Crystals of space group P2/m: Poisson's ratio, Debye temperature, density and longitudinal speed of sound

Below are the Poisson's ratio, Debye temperature, density and longitudinal speed of sound of 13 crystals of space group P2/m, each obtained from a PET-OMAD-S calculation in UPET.

| crystal | Poisson's ratio | elastic Debye temperature (K) | density (g/cm³) | longitudinal speed of sound (km/s) |
|---|---|---|---|---|
| Si5Sn | 0.27 | 420.48 | 3.26 | 6.34 |
| BaCaMg4As4 | 0.22 | 328.38 | 3.84 | 4.87 |
| Si5Pb | 0.29 | 338.96 | 4.26 | 5.27 |
| YSc2AlN4 | 0.23 | 757.59 | 4.78 | 8.70 |
| Ge8Se5S3 | 0.27 | 302.70 | 5.41 | 4.49 |
| Li2YSbTe4 | 0.22 | 224.51 | 5.56 | 3.44 |
| Y4Sb2AsP | 0.26 | 306.04 | 5.72 | 4.76 |
| Cd6Te5Se | 0.32 | 197.91 | 7.34 | 3.41 |
| AlNiCu2 | 0.34 | 397.73 | 7.58 | 5.44 |
| CuAu3Sn2Sb2 | 0.38 | 175.57 | 10.82 | 3.33 |
| SrHf5 | 0.34 | 164.51 | 11.34 | 2.88 |
| Ta3Nb | 0.43 | 163.42 | 14.96 | 3.66 |
| AgW3 | 0.36 | 283.06 | 17.24 | 4.55 |

A higher Poisson's ratio mostly goes with a higher density in this table. Si5Sn has a higher Poisson's ratio than Li2YSbTe4 (0.27 against 0.22). Its density is nevertheless lower: 3.26 g/cm³ against 5.56 g/cm³. AgW3 has the highest density in the table (17.24 g/cm³), and Si5Sn has the lowest density (3.26 g/cm³).